**Calculated maximum atomic spin moment, density of states near the Fermi level, change in volume per atom and distance to the site's neighbours for a set of point defects in crystals that contain platinum**

Below are 7 point defects in crystals that contain platinum with their maximum atomic spin moment, density of states near the Fermi level, change in volume per atom and distance to the site's neighbours. The values were calculated with LDA, using VASP 6.6.1.

```
crystal    crystal structure                                             defect  max. spin moment of an atom (μB)  DOS within 0.4 eV of the Fermi level (states/eV per atom)  change in volume (%)  mean distance to neighbours (Å)
MnGaPt              P6_3/mmc                                             25% Ti                             3.074                                                      0.625                   1.4                            2.790
VPt3                  I4/mmm                                           16.7% Au                             0.452                                                      0.913                   1.6                            2.744
FePt3                 P4/mmm                         Al-doped, cell of 32 atoms                             3.079                                                      0.955                   0.3                            2.718
NiPt3             Cu3Au type                                           16.7% Zn                             0.530                                                      1.101                  -2.1                            2.672
CuPt                    P3m1                                           16.7% Co                             1.695                                                      0.735                  -0.4                            2.590
NiPt                    R-3m                         Fe-doped, cell of 32 atoms                             2.615                                                      1.392                  -1.0                            2.564
Co3Ni3Pt2              P-4m2  8.33% Cu, +0.8% biaxial strain in the (001) plane                             1.632                                                      1.315                   0.1                            2.552
```

I see no clear link between the distance to the site's neighbours and the maximum atomic spin moment here.